# Crystals that contain tin: density and volume per atom

Listed in this table are 11 crystals that contain tin, together with their density and volume per atom. All values were calculated with PBEsol using VASP 6.6.1.

| crystal | density (g/cm³) | volume per atom (Å³) |
|---|---|---|
| Li8SnO6 (P6_3cm) | 3.01 | 9.9 |
| BaFe2SnO6 (P4/mmm) | 6.86 | 11.2 |
| HfSn5N8 (I-4) | 7.01 | 15.0 |
| NiAg2Sn (Pm) | 10.01 | 16.3 |
| Sc2Ni2Sn (P4/mbm) | 6.57 | 16.5 |
| CuSn2 (I4/mcm) | 8.19 | 20.4 |
| YZnSn (P6_3/mmc) | 6.96 | 21.7 |
| GeSn2Se3 (P-3m1) | 6.14 | 24.7 |
| MgSn3 (P6_3/mmc) | 6.34 | 24.9 |
| GeSnBi2Te5 (P1) | 7.12 | 32.3 |
| CsRbSnI4Br2 (I-4m2) | 4.64 | 40.0 |

- At the upper end of the range in density stands NiAg2Sn, with 10.01 g/cm³. At the lower end stands Li8SnO6, with 3.01 g/cm³.
- The values of the volume per atom and those of the density vary independently of one another, as far as this table shows.
- Dividing the mean atomic mass by the volume per atom gives the density. When these are in u and Å³ respectively, a factor of 1.6605 converts the result to g/cm³.

Calculations of this kind do not show whether all of these crystals can be made, and some of them exist only on paper.